### Table of outward shift of the neighbours, maximum shift of a host atom and defect formation energy for point defects in crystals that contain gallium

Values of outward shift of the neighbours, maximum shift of a host atom and defect formation energy for 8 point defects in crystals that contain gallium are given below. They were computed with UPET 0.3.1 using PET-MAD-S 1.6.

| crystal | crystal structure | defect | mean outward shift of neighbours (Å) | max. shift of a host atom (Å) | defect formation energy (eV) |
|---|---|---|---|---|---|
| Al5GaAs5P | Pm | Ga-on-Al antisite (site 1 of 5), cell of 24 atoms | 0.005 | 0.01 | 0.371 |
| AlGa3O6 | R3 | Ga-on-Al antisite, cell of 40 atoms | 0.051 | 0.06 | 3.078 |
| GaPt6Sn | P4/mmm | Pt vacancy (next to 8 Pt and 4 Sn), cell of 31 atoms | -0.048 | 0.09 | 0.874 |
| GaIn2Sb3 | P3m1 | In-on-Ga antisite, cell of 24 atoms | 0.113 | 0.14 | -0.104 |
| AlGaIn2N4 | I-4 | Ga-on-In antisite (site 1 of 2), cell of 32 atoms | -0.143 | 0.15 | -0.788 |
| Ga3Ru | P4_2/mnm | Ru vacancy, cell of 31 atoms | -0.132 | 0.25 | 3.146 |
| GaIn4As5 | R3m | In vacancy (site 2 of 4), cell of 29 atoms | -0.260 | 0.31 | 3.910 |
| GaInSb2 | R3m | Ga vacancy, cell of 27 atoms | -0.258 | 0.53 | 2.386 |

The largest value of maximum shift of a host atom belongs to the Ga vacancy in GaInSb2 (0.53 Å), the smallest to the Ga-on-Al antisite in Al5GaAs5P (0.01 Å). Crystals with a larger outward shift of the neighbours tend to have a smaller maximum shift of a host atom. One exception: outward shift of the neighbours is 0.113 Å for the In-on-Ga antisite in GaIn2Sb3 and 0.005 Å for the Ga-on-Al antisite in Al5GaAs5P, while maximum shift of a host atom is 0.14 Å for the In-on-Ga antisite in GaIn2Sb3 and 0.01 Å for the Ga-on-Al antisite in Al5GaAs5P, so the maximum shift of a host atom of the In-on-Ga antisite in GaIn2Sb3 is larger despite its larger outward shift of the neighbours. Each defect is neutral, and its energy is computed for atoms exchanged with the pure elements.